We calculated the band gaps of 12 crystals that contain oxygen with rSCAN in GPAW 26.7.0, and the results are listed below. The atomic positions and cell shapes were relaxed in advance, using PBEsol. We did not calculate the mean atomic mass. It is simply worked out from the chemical formula.

```
crystal      structure  band gap (eV)  mean atomic mass (u)
SiO2            rutile           6.31                    20
Al2GeO4         spinel           2.17                    27
SrCaTi2O6        I-42m           2.65                    32
SrCaTi2O6         Imm2           2.61                    32
SrZrAl2O6       P4/mmm           2.14                    33
NiO        zinc blende           0.00                    37
TaNbO5            I4mm           1.73                    51
SrLa2FeO6          R-3           0.00                    52
LaYO3             P3m1           4.50                    55
Hf3SnO8           Fmm2           4.38                    65
TiSnPb2O6         P4mm           2.69                    68
HfO2          fluorite           4.37                    70
```

For these crystals, the mean atomic mass and the band gap appear to vary independently of each other.